## Degree of spin polarisation near the Fermi level and density of states near the Fermi level of crystals of two elements

The table below lists 20 crystals of two elements with their degree of spin polarisation near the Fermi level and density of states near the Fermi level. All values were calculated with PBE in VASP 6.6.1.

| crystal | degree of spin polarisation (%) | DOS within 0.2 eV of the Fermi level (states/eV per atom) |
|---|---|---|
| TbO (rock salt) | 89 | 2.5 |
| NdO (P6_3/mmc) | 92 | 2.5 |
| DyAl2 (cubic Laves) | 68 | 2.1 |
| CoPt (CsCl type) | 87 | 1.7 |
| Ni5Pt (Cmmm) | 75 | 1.6 |
| Mn3Ga (P6_3/mmc) | 48 | 1.6 |
| Co3Ir (Cmmm) | 47 | 1.3 |
| Co2W (CdI2 type) | 44 | 1.3 |
| Fe5Pt3 (Im-3m) | 78 | 1.3 |
| FeNi6 (C2/m) | 73 | 1.3 |
| MnFe (CsCl type) | 51 | 1.2 |
| HfMn (CsCl type) | 75 | 1.2 |
| Co3Ir (Pmm2) | 19 | 1.1 |
| Ni5B (I4/mmm) | 40 | 1.0 |
| MnPd3 (I4/mmm) | 5 | 0.9 |
| CrIr3 (Cu3Au type) | 42 | 0.7 |
| FeSn2 (P4/mmm) | 44 | 0.7 |
| CoCu3 (R-3m) | 49 | 0.6 |
| Mn3Sn (I4/mmm) | 67 | 0.6 |
| FeO (C2/m) | 20 | 0.6 |

The highest degree of spin polarisation near the Fermi level in the table belongs to NdO, with 92 %, and the lowest to MnPd3, with 5 %. Crystals with a higher degree of spin polarisation near the Fermi level mostly have a higher density of states near the Fermi level as well.

An exception: HfMn has a degree of spin polarisation near the Fermi level of 75 % and Mn3Ga one of 48 %, so the degree of spin polarisation near the Fermi level of HfMn is higher. Even so, the density of states near the Fermi level of HfMn (1.2 states/eV per atom) is lower than that of Mn3Ga (1.6 states/eV per atom). Compare DyAl2 and Mn3Sn: with a degree of spin polarisation near the Fermi level of 68 % and 67 %, they are very close, yet the density of states near the Fermi level is 2.1 states/eV per atom for one and 0.6 states/eV per atom for the other. Among the entries, 3 crystals contain platinum. Their degree of spin polarisation near the Fermi level averages 80 %, and that of the other crystals 51 %.